Below are band gaps of 17 crystals that contain lanthanum. None of the values is measured. They were computed in Quantum ESPRESSO with BLYP. The structures were relaxed beforehand with PBEsol. Mean atomic mass is derived from the formula. It is not an output of the calculations. Band gaps calculated with BLYP are usually smaller than measured ones. The results do not establish that every crystal can be made. Some exist only on paper.

| crystal | structure | band gap (eV) | mean atomic mass (u) |
|---|---|---|---|
| LaYAl2O6 | P4/mmm | 3.34 | 37.78 |
| LaAlO3 | R-3c | 4.22 | 42.78 |
| La2ScAlO6 | R-3 | 4.49 | 44.58 |
| KLaCrO3 | Imm2 | 0.17 | 46.33 |
| LaScO3 | R-3c | 4.15 | 46.37 |
| KLaHfSnO6 | F-43m | 3.04 | 57.12 |
| LaScPbO4 | I4mm | 2.18 | 65.01 |
| La2O3 | P-3m1 | 3.98 | 65.16 |
| KLaHfPbO6 | F-43m | 2.79 | 65.97 |
| Ba2LaTaO6 | Fm-3m | 3.67 | 69.05 |
| LaCrSi | P4/nmm | 0.00 | 73.00 |
| LaMnSi | P4/nmm | 0.00 | 73.98 |
| LaIrSi3 | I4mm | 0.00 | 83.08 |
| La2Ni2I | P-6m2 | 0.00 | 104.42 |
| La2Co2I | P-6m2 | 0.00 | 104.52 |
| LaTe2 | Pma2 | 0.00 | 131.37 |
| La2Bi | I4/mmm | 0.00 | 162.27 |

By mean atomic mass, LaScPbO4 and La2O3 are almost equal, at 65.01 u and 65.16 u. By band gap, they are not, at 2.18 eV and 3.98 eV. The trend is negative. A higher mean atomic mass usually comes with a smaller band gap. Ba2LaTaO6 and KLaCrO3 form an exception. Ba2LaTaO6 has a higher mean atomic mass (69.05 u against 46.33 u). Its band gap is larger all the same (3.67 eV against 0.17 eV). Of the crystals listed, 10 contain oxygen. On average, their band gap is 3.20 eV. For the others it is 0.00 eV.